Each of the 16 crystals of three elements in the table was calculated with PET-OMAD-S in UPET 0.3.1, and the columns give the bulk modulus and Debye temperature that came out.

```
crystal      structure  bulk modulus (GPa)  elastic Debye temperature (K)
Cs2BrCl          P-3m1               12.88                            119
Cs3Br2Cl         P-3m1               16.12                            142
KMgBi           P4/nmm               19.92                            170
KNa7Se4          P-43m               23.12                            230
AlGa4Sb5         I-4m2               48.21                            243
Al2SbAs         Pmc2_1               57.70                            308
InNiSb    half-Heusler               89.35                            230
YOs4Sb12          Im-3               96.88                            249
YPd2Sn         Heusler              115.45                            216
LuPO4         I4_1/amd              116.30                            478
Sc3RhRu2         P-3m1              140.30                            370
Ti2RuMo         P4/mmm              184.58                            356
AlRu2Ge         P4/mmm              210.15                            454
ZrHf3N4          Pm-3m              263.12                            518
ZrTa2C3         I4/mmm              275.07                            535
Ta5NbN6           Pmm2              312.35                            564
```

The bulk modulus spans the range from 12.88 GPa for Cs2BrCl to 312.35 GPa for Ta5NbN6. A higher bulk modulus is usually found in the crystals with a higher Debye temperature, although not in every case. Compare AlGa4Sb5 with YPd2Sn. Although AlGa4Sb5 has a higher Debye temperature (243 K versus 216 K), its bulk modulus is lower (48.21 GPa versus 115.45 GPa). We see the same kind of deviation for LuPO4 relative to Ti2RuMo. Its Debye temperature is higher (478 K, compared with 356 K for Ti2RuMo), and still its bulk modulus is lower, at 116.30 GPa as opposed to 184.58 GPa.